Change in volume per atom and gap between filled and empty levels for a set of zirconium-doped crystals

r2SCAN calculations in the unnamed code give the change in volume per atom and gap between filled and empty levels of the 19 zirconium-doped crystals listed here.

| crystal | crystal structure | defect | change in volume (%) | gap between filled and empty levels (eV) |
|---|---|---|---|---|
| TaP | I4_1md | Zr-doped, cell of 36 atoms | 0.846 | 0.000 |
| Mg3Nb6O11 | P-3m1 | Zr-doped, cell of 40 atoms | 0.658 | 0.000 |
| Mg2TaN3 | C2/m | Zr-doped, cell of 36 atoms | 1.288 | 0.000 |
| In2Si2O7 | C2/m | Zr-doped, cell of 44 atoms | 1.133 | 0.000 |
| SrTiO3 | I4/mcm | Zr-doped, cell of 40 atoms | -1.448 | 0.000 |
| Y3Sc4N7 | R3m | Zr-doped, cell of 42 atoms | -1.100 | 0.000 |
| Ta3N5 | Cmcm | Zr-doped, cell of 48 atoms | 0.790 | 0.000 |
| In5AgSe4S4 | P-42m | Zr-doped, cell of 28 atoms | 1.043 | 0.000 |
| YS2 | C2/m | Zr-doped, cell of 24 atoms | -1.812 | 0.055 |
| Ca2VO3 | C2/m | Zr-doped, cell of 48 atoms | 1.011 | 0.273 |
| ZnTe | zinc blende | Zr-doped, cell of 32 atoms | 2.024 | 0.426 |
| Cu2ZnSnS4 | I-42m | Zr-doped, cell of 32 atoms | 0.086 | 0.577 |
| CaF2 | fluorite | Zr-doped, cell of 24 atoms | -0.040 | 0.970 |
| Y2Si2O7 | P2_1/m | Zr-doped, cell of 44 atoms | -0.670 | 1.022 |
| BaTiO3 | Amm2 | Zr-doped, cell of 40 atoms | 1.682 | 2.733 |
| SrHfTiPbO6 | Pmm2 | Zr-doped, cell of 40 atoms | 0.367 | 2.812 |
| HfTiO4 | Pmc2_1 | Zr-doped, cell of 24 atoms | 0.201 | 3.182 |
| HfNF | half-Heusler | Zr-doped, cell of 48 atoms | 0.136 | 4.203 |
| HfGeO4 | I4_1/a | Zr-doped, cell of 24 atoms | 0.368 | 4.813 |

Zr-doped SrHfTiPbO6 and Zr-doped HfGeO4 have nearly the same change in volume per atom, 0.367 % and 0.368 %, but clearly different gaps between filled and empty levels, 2.812 eV and 4.813 eV. The gap between filled and empty levels does not follow the change in volume per atom in any clear way here. Averaged over the 4 crystals that contain hafnium, the gap between filled and empty levels is 3.752 eV, against 0.404 eV for the others.